**Results for crystals that contain niobium: volume per atom and density**

Below are the volume per atom and density of 9 crystals that contain niobium. They were calculated with VASP, using r2SCAN.

| crystal | volume per atom (Å³) | density (g/cm³) |
|---|---|---|
| Nb2Pd3S8 (Pbam) | 20.787 | 4.68 |
| Ta2NbSb (Ama2) | 18.360 | 13.04 |
| Ta5NbC3 (P31m) | 13.883 | 13.74 |
| NbCo2Ag (Pm-3m) | 13.798 | 9.59 |
| Ti3Nb3Al2C4 (P-3m1) | 13.089 | 5.54 |
| ScTaNbAlO8 (Cm) | 12.772 | 5.13 |
| NbW3C3 (R3m) | 11.473 | 14.07 |
| TaNb3N4 (P-6m2) | 10.852 | 9.86 |
| Ta2NbAlCN3 (Pmm2) | 10.356 | 10.74 |

The calculated volume per atom was largest for Nb2Pd3S8 (20.787 Å³) and smallest for Ta2NbAlCN3 (10.356 Å³). Comparing volume per atom with density for these crystals gave no clear tendency in either direction. The workflow used the relation density = 1.6605 × mean atomic mass / volume per atom, with masses in u, volumes in Å³ and densities in g/cm³. The mean volume per atom was 12.200 Å³ for the 4 crystals that contain carbon, and 15.314 Å³ for the rest. A similar volume per atom did not mean a similar density: Ta5NbC3 and NbCo2Ag had 13.883 Å³ and 13.798 Å³, yet 13.74 g/cm³ and 9.59 g/cm³.